**Results for point defects in crystals that contain manganese: maximum atomic spin moment and gap between filled and empty levels**

For 11 point defects in crystals that contain manganese, maximum atomic spin moment and gap between filled and empty levels were calculated with r2SCAN in VASP 6.6.1 and are tabulated below. Structures were relaxed beforehand with PBE.

| crystal | crystal structure | defect | max. spin moment of an atom (μB) | gap between filled and empty levels (eV) |
|---|---|---|---|---|
| Li2MgMn3O8 | R-3m | Li-on-Mn antisite, cell of 28 atoms | 2.90 | 0.00 |
| NaMnO2 | C2/m | Ti-doped, cell of 32 atoms | 3.93 | 0.00 |
| Rb2MnS2 | Ibam | 25% Ba | 4.01 | 0.18 |
| MnS | R-3m | Fe-doped, cell of 28 atoms | 4.32 | 0.00 |
| MnSe | R-3m | Sb-doped, cell of 28 atoms | 4.36 | 0.00 |
| MnCr2O4 | spinel | Cr-on-Mn antisite, cell of 28 atoms | 4.40 | 0.00 |
| TiMnO3 | R3c | Ti vacancy, cell of 39 atoms | 4.42 | 0.13 |
| Mn3O4 | I4_1/amd | Cd-doped, cell of 28 atoms | 4.43 | 0.66 |
| LiNbMnO4 | P4_322 | Mn vacancy, cell of 27 atoms | 4.44 | 0.38 |
| ZrMnO3 | R3c | In-doped, cell of 40 atoms | 4.48 | 0.46 |
| MgMn3F8 | Immm | O interstitial, cell of 25 atoms | 4.62 | 0.21 |

A larger gap between filled and empty levels mostly goes with a larger maximum atomic spin moment. Compared with the Cr-on-Mn antisite in MnCr2O4, Rb2MnS2 with 25% Ba has a larger gap between filled and empty levels (0.18 eV, 0.00 eV) and still a smaller maximum atomic spin moment (4.01 μB, 4.40 μB).